### Table of densities of states near the Fermi level for crystals that contain platinum

The table lists the densities of states near the Fermi level of 13 crystals that contain platinum, which we calculate with SCAN in VASP 6.6.1. A relaxation with r2SCAN provides the crystal structures for these calculations. Unlike the other columns, the mean atomic mass follows directly from the formula. The results say nothing about whether all of these crystals can be made. Some of them exist only on paper.

| crystal | structure | mean atomic mass (u) | DOS within 0.2 eV of the Fermi level (states/eV per atom) |
|---|---|---|---|
| Ni3Pt | Cu3Au type | 92.79 | 1.18 |
| PtRuSiGe | Pm | 99.22 | 0.10 |
| MnCoPdPt | Pmmm | 103.84 | 0.52 |
| LaYPt4Si4 | Cmmm | 112.05 | 0.34 |
| PtIrSiGe | Pm | 122.00 | 0.14 |
| Pt2SiGe | Pmc2_1 | 122.72 | 0.22 |
| CdPtTeSe | P4/mmm | 128.52 | 0.33 |
| CuPt | P3m1 | 129.31 | 0.52 |
| Pt2IN | P-4m2 | 132.77 | 0.38 |
| PtGe | NiAs type | 133.86 | 0.42 |
| Pt2Ge | P6_3/mmc | 154.26 | 0.44 |
| CuPtW2 | Pmm2 | 156.58 | 0.47 |
| PtSn | NiAs type | 156.90 | 0.34 |

Ni3Pt has the highest density of states near the Fermi level in the table, 1.18 states/eV per atom, and PtRuSiGe has the lowest density of states near the Fermi level, 0.10 states/eV per atom. Sorting by density of states near the Fermi level leaves the mean atomic mass without a clear pattern. The 4 crystals that contain silicon have a mean density of states near the Fermi level of 0.20 states/eV per atom, the others one of 0.51 states/eV per atom.